# Results for sheets that contain tellurium: ionisation energy, minimum direct gap and energy above the bulk

Calculated values of ionisation energy, minimum direct gap and energy above the bulk for 12 sheets that contain tellurium are given below. All runs used rVV10 in the unnamed plane-wave code.

| crystal | form | ionisation energy (eV) | minimum direct gap (eV) | energy above the bulk (J/m²) |
|---|---|---|---|---|
| PdPtTe4O10 | 2 layers | 4.55 | 0.5 | 0.914 |
| Mo5Te2Se8 | 2 layers | 5.11 | 1.2 | 0.458 |
| MoTe2 | single layer | 5.01 | 1.0 | 0.457 |
| WMoTe2S2 | 2 layers | 5.05 | 1.0 | 0.427 |
| Bi5SbTe9 | single layer | 5.43 | 1.1 | 0.421 |
| BiSb5Te6Se3 | single layer | 5.26 | 0.9 | 0.410 |
| Bi4Sb2Te8S | single layer | 5.38 | 1.0 | 0.409 |
| GeBiTe3 | 3 layers | 5.12 | 0.4 | 0.384 |
| InGeTe3 | 2 layers | 5.38 | 0.5 | 0.379 |
| ThTe3 | single layer | 5.65 | 0.8 | 0.355 |
| Sc2TeSe2 | 3 layers | 5.76 | 1.3 | 0.334 |
| Al2GaTe3 | single layer | 5.14 | 1.6 | 0.313 |

A higher ionisation energy tended to go with a lower energy above the bulk in this table. Against this tendency, the energy above the bulk of Bi5SbTe9 (0.421 J/m²) was higher than that of Al2GaTe3 (0.313 J/m²), even though Bi5SbTe9 had the higher ionisation energy (5.43 eV against 5.14 eV). For BiSb5Te6Se3 and GeBiTe3 the tendency did not hold either. The ionisation energy was 5.26 eV for BiSb5Te6Se3 and 5.12 eV for GeBiTe3, so the ionisation energy of BiSb5Te6Se3 was higher. The energy above the bulk was 0.410 J/m² for BiSb5Te6Se3 and 0.384 J/m² for GeBiTe3, so the energy above the bulk of BiSb5Te6Se3 was higher.